The table lists the band gaps of 9 crystals of space group Cm, calculated with PBE+D3(BJ) in GPAW 26.7.0. All crystal structures had first been relaxed with PBE. Only the mean atomic mass is taken from the formula. The calculations do not supply it.

```
crystal     band gap (eV)  mean atomic mass (u)
LuGa3O6             2.154                 48.01
Al2Ga5InN8          1.672                 39.34
AlGa5SbP5           0.331                 54.35
Cd3Se2S             0.584                 87.87
In5Sb2As2P          0.000                 99.84
AlIn5P6             0.847                 65.58
GaInN2              0.379                 53.14
MgCdTeS             1.406                 74.09
Al3GaIn2N6          1.451                 38.70
```

Of these, LuGa3O6 has the largest band gap (2.154 eV) and In5Sb2As2P the smallest band gap (0.000 eV). Where the mean atomic mass is higher, the band gap tends to be smaller. Compare MgCdTeS and GaInN2: MgCdTeS has the higher mean atomic mass (74.09 u, 53.14 u), but the larger band gap (1.406 eV, 0.379 eV). Split the table: 3 crystals contain phosphorus, with a mean band gap of 0.393 eV. The others average 1.274 eV.

Band gaps from PBE+D3(BJ) usually fall below measured ones. Some of these crystals exist only on paper, and calculations like these do not show which can be made.